Using Quantum ESPRESSO with PBE+D3(BJ), the energy above the bulk and band gap were calculated for 11 single layers, and the results are collected in the table below.

```
crystal     energy above the bulk (J/m²)  band gap (eV)
Sn2TeSeS2                          0.369          0.000
GaTlGe2Te2                         0.360          0.000
InPN2                              0.389          0.000
CuSe                               0.785          0.000
GaAuS2                             0.464          0.000
InBi2SbTe6                         0.465          0.346
GaSb2AsP2                          0.475          0.518
In2NCl                             0.343          1.000
AlInCdS4                           0.298          1.050
H6CNF                              0.289          4.932
H3OF                               0.141          7.115
```

When the crystals are compared, those with a higher energy above the bulk usually show a smaller band gap, though there may be exceptions. An exception is GaSb2AsP2: its energy above the bulk is higher than that of Sn2TeSeS2 (0.475 J/m² against 0.369 J/m²), yet its band gap is larger (0.518 eV against 0.000 eV).